Oxygen interstitials in crystals that contain oxygen and their computed gap between filled and empty levels and maximum shift of a host atom

The table below lists gap between filled and empty levels and maximum shift of a host atom for 8 oxygen interstitials in crystals that contain oxygen, all calculated with PBE in Quantum ESPRESSO.

| crystal | crystal structure | defect | gap between filled and empty levels (eV) | max. shift of a host atom (Å) |
|---|---|---|---|---|
| ScInO3 | P6_3/mmc | O interstitial, cell of 31 atoms | 2.10 | 0.662 |
| TiSiO4 | Cmmm | O interstitial, cell of 25 atoms | 1.58 | 0.697 |
| Hf2SiGeO8 | I-4 | O interstitial, cell of 25 atoms | 4.42 | 0.858 |
| Li16Nb2N8O | R-3 | O interstitial, cell of 28 atoms | 2.89 | 0.602 |
| TaNO | P2_1/c | O interstitial, cell of 25 atoms | 1.65 | 0.203 |
| SiO2 | P4_2/mnm | O interstitial, cell of 25 atoms | 5.07 | 0.579 |
| BaO2 | I4/mmm | O interstitial, cell of 25 atoms | 2.68 | 0.631 |
| SrSb2O6 | P-31m | O interstitial, cell of 28 atoms | 1.72 | 0.868 |

Looking at the maximum shift of a host atom, the O interstitial in SrSb2O6 sits at the top with 0.868 Å, while the O interstitial in TaNO is at the bottom with 0.203 Å. Sorting the table by maximum shift of a host atom does not bring the gap between filled and empty levels into any clear order. With maximum shifts of a host atom of 0.858 Å and 0.868 Å, the O interstitial in Hf2SiGeO8 and the O interstitial in SrSb2O6 are almost alike in this respect, yet their gaps between filled and empty levels differ clearly (4.42 eV and 1.72 eV).